Listed are 13 crystals of three elements with their formation energy, density and volume per atom, as calculated with PBEsol in VASP. The mean atomic mass column follows directly from each formula and was not calculated.

| crystal | structure | formation energy (eV/atom) | density (g/cm³) | mean atomic mass (u) | volume per atom (Å³) |
|---|---|---|---|---|---|
| Bi4TeSe | P-3m1 | -0.1245 | 9.109 | 173.7 | 31.674 |
| Mg2Pb3As3 | P4mm | -0.0159 | 7.849 | 111.9 | 23.667 |
| Ge2TeS | P4/mmm | -0.0761 | 5.579 | 76.2 | 22.690 |
| LaZnPt2 | P4/mmm | -0.6699 | 13.262 | 148.6 | 18.608 |
| GaNiSn | I4mm | -0.0686 | 8.030 | 82.4 | 17.034 |
| InCu4Bi | F-43m | 0.0734 | 10.190 | 96.3 | 15.699 |
| Nb7NiSi8 | Pm | -0.5671 | 6.561 | 58.4 | 14.771 |
| TaNb3Rh12 | Im-3m | -0.5652 | 12.378 | 105.9 | 14.208 |
| CaScFe4 | F-43m | 0.0439 | 6.061 | 51.4 | 14.082 |
| Co2IrSi6 | Immm | -0.5678 | 6.611 | 53.2 | 13.357 |
| Hf2N2O | Cm | -2.3127 | 11.459 | 80.2 | 11.622 |
| Li3AgH4 | R-3m | -0.2579 | 3.206 | 16.6 | 8.594 |
| AlB4N5 | R3m | -1.1601 | 3.453 | 14.0 | 6.745 |

The volume per atom is largest for Bi4TeSe, at 31.674 Å³, and smallest for AlB4N5, at 6.745 Å³. Where the mean atomic mass is higher, the volume per atom is mostly larger as well. Against this tendency, TaNb3Rh12 has a higher mean atomic mass than Ge2TeS (105.9 u against 76.2 u) and still a smaller volume per atom (14.208 Å³ against 22.690 Å³).